For 7 crystals that contain zirconium, density, mean nearest-neighbour distance and formation energy were calculated with SevenNet-l3i5 using SevenNet and are tabulated below.

| crystal | density (g/cm³) | mean nearest-neighbour distance (Å) | formation energy (eV/atom) |
|---|---|---|---|
| Zr5SiSn3 (P6_3/mcm) | 7.2 | 2.85 | −0.719 |
| ZrHfW4 (F-43m) | 14.9 | 2.86 | −0.185 |
| ZrTi2O (Cmmm) | 5.6 | 2.15 | −1.449 |
| Zr2TiZn (R-3m) | 6.2 | 2.95 | −0.084 |
| ZrHf2SiO8 (Pm) | 7.3 | 1.90 | −3.086 |
| Zr2HfAl3Ni3 (Amm2) | 7.2 | 2.58 | −0.672 |
| ZrNbO4 (R-3m) | 6.2 | 2.20 | −2.742 |

- At 2.95 Å, the mean nearest-neighbour distance of Zr2TiZn is the largest mean nearest-neighbour distance in the table. At 1.90 Å, that of ZrHf2SiO8 is the smallest mean nearest-neighbour distance.
- Crystals with a higher formation energy mostly have a larger mean nearest-neighbour distance.
- Compared with ZrNbO4, ZrTi2O has the higher formation energy (−1.449 eV/atom against −2.742 eV/atom), yet its mean nearest-neighbour distance of 2.15 Å is smaller than the 2.20 Å of ZrNbO4.